Listed below are 10 crystals that contain aluminium with their volume per atom, lattice thermal conductivity at 300 K and maximum zone-centre phonon frequency without LO shift, as computed with r2SCAN in the unnamed plane-wave code.

| crystal | structure | volume per atom (Å³) | lattice thermal conductivity at 300 K (W/(m K)) | max. phonon at Γ, no LO shift (cm⁻¹) |
|---|---|---|---|---|
| ScAl5N6 | P3m1 | 11.032 | 107.01 | 859 |
| Al4GaN5 | I-4 | 10.611 | 103.68 | 736 |
| Al3InP4 | Amm2 | 21.746 | 38.05 | 435 |
| Al3GaInAs5 | R3m | 23.922 | 24.72 | 384 |
| AlGaBiP | P3m1 | 25.655 | 17.46 | 361 |
| AlGaIn2As4 | P-4m2 | 25.504 | 20.00 | 359 |
| Al2In2SbAs3 | Amm2 | 27.097 | 17.85 | 342 |
| Al2Ga4Sb3As3 | P3m1 | 25.800 | 24.01 | 342 |
| Al5InSb6 | C222 | 30.323 | 22.80 | 334 |
| Al2GaInSb4 | P-4m2 | 30.653 | 19.76 | 328 |

The table shows a tendency for the volume per atom and the lattice thermal conductivity at 300 K to vary in opposite directions. Contrary to this tendency, the lattice thermal conductivity at 300 K of Al5InSb6 (22.80 W/(m K)) is higher than that of AlGaBiP (17.46 W/(m K)), even though the volume per atom of Al5InSb6 (30.323 Å³) is larger than that of AlGaBiP (25.655 Å³). The lattice thermal conductivity at 300 K ranges from 17.46 W/(m K) for AlGaBiP to 107.01 W/(m K) for ScAl5N6.